### Computed values for crystals of space group P3m1: elastic constant C44, elastic constant C13, effective electron mass and transverse speed of sound

The table covers 12 crystals of space group P3m1. Its columns give the elastic constant C44, elastic constant C13, effective electron mass and transverse speed of sound, as calculated with PBEsol in VASP 6.6.1.

| crystal | C44 (GPa) | C13 (GPa) | electron mass (mₑ) | transverse speed of sound (km/s) |
|---|---|---|---|---|
| Si5Ge | 55 | 40.98 | 0.264 | 4.577 |
| Al2GaP3 | 42 | 44.68 | 0.337 | 4.036 |
| Al2BSbP2 | 43 | 43.42 | 0.353 | 3.907 |
| AlInB2N4 | 84 | 110.14 | 0.477 | 3.900 |
| YScGaN3 | 79 | 100.27 | 0.347 | 3.704 |
| Zn2BeS3 | 36 | 48.38 | 0.217 | 3.285 |
| AlGaTlP3 | 35 | 39.78 | 0.071 | 2.844 |
| YGaO3 | 62 | 66.31 | 0.270 | 2.793 |
| HfCdN2 | 26 | 103.61 | 0.210 | 2.528 |
| Zn3Te2S | 22 | 33.57 | 0.107 | 2.184 |
| Zn3Cd3SeS5 | 19 | 45.80 | 0.125 | 2.176 |
| MgZn5Te6 | 17 | 27.77 | 0.093 | 1.979 |

Most crystals with a higher elastic constant C44 also show a larger effective electron mass. Compare AlGaTlP3 and Zn3Cd3SeS5. The elastic constant C44 is 35 GPa for AlGaTlP3 and 19 GPa for Zn3Cd3SeS5. The effective electron mass is 0.071 mₑ for AlGaTlP3 and 0.125 mₑ for Zn3Cd3SeS5. So AlGaTlP3 has the higher elastic constant C44 but the smaller effective electron mass.

Si5Ge and Al2GaP3 likewise depart from the pattern. Although Si5Ge has a higher elastic constant C44 (55 GPa versus 42 GPa), its effective electron mass is smaller (0.264 mₑ versus 0.337 mₑ). The effective electron mass ranges from 0.071 mₑ for AlGaTlP3 to 0.477 mₑ for AlInB2N4. The 4 crystals that contain zinc have a mean effective electron mass of 0.136 mₑ. The others have a mean of 0.291 mₑ.